## Results for crystals with the rock-salt structure: volume per atom and Debye temperature

GPAW calculations at the PBE level provide the volume per atom and Debye temperature listed here for 10 crystals with the rock-salt structure.

| crystal | volume per atom (Å³) | elastic Debye temperature (K) |
|---|---|---|
| LaBi | 36.937 | 183 |
| InAs | 23.631 | 230 |
| LaSb | 35.029 | 221 |
| YSb | 29.700 | 261 |
| MgSe | 20.844 | 381 |
| GeTe | 27.021 | 284 |
| CaS | 23.373 | 451 |
| CdTe | 28.484 | 179 |
| AlN | 8.476 | 1179 |
| ZnTe | 23.871 | 203 |

- With 1179 K, AlN has the highest Debye temperature listed, while CdTe has the lowest at 179 K.
- As a rule, a larger volume per atom goes with a lower Debye temperature in this table, though not in every case.
- Compared with ZnTe, YSb has the larger volume per atom (29.700 Å³ against 23.871 Å³), yet its Debye temperature, at 261 K against 203 K, is higher.

PBE usually gives volumes slightly larger than measured, and so densities slightly too low.